Using PBEsol calculations run in VASP 6.6.1, the volume per atom and band gap were determined for 15 crystals that contain magnesium. The results are shown below.

```
crystal,structure,volume per atom (Å³),band gap (eV)
Mg4Sb2Se,P4/mmm,26.440,0.000
MgSnSe2,P-6m2,28.789,0.000
MgMnTe4,P2_1/c,24.275,0.000
MgAlB2C2,Pmm2,10.551,0.000
BaMg4Si3,P4/mmm,22.450,0.000
MgCd4Hg3Se4S4,P3m1,26.475,0.278
Mg2Zn2Te3S,Pm,27.937,0.521
MgZnHgSe3,Cm,25.694,0.712
MgZn2GaInO6,Pm,11.893,0.890
MgCd3Se4,P-43m,27.689,0.977
Mg2HgSe3,Imm2,27.034,1.159
Mg2CdSe2S,Cmc2_1,25.588,2.044
Mg2Sb2O7,C2/m,13.759,2.119
Mg5Cd3S8,P222,23.332,2.297
Na2MgCl4,Pbam,21.878,4.929
```

Here the volume per atom varies without any evident dependence on the band gap. At 28.789 Å³, the volume per atom of MgSnSe2 is largest among these crystals, and at 10.551 Å³, that of MgAlB2C2 is smallest. Taking the 7 crystals that contain selenium as one group, their mean volume per atom comes to 26.816 Å³, against 19.509 Å³ for all other crystals in the table.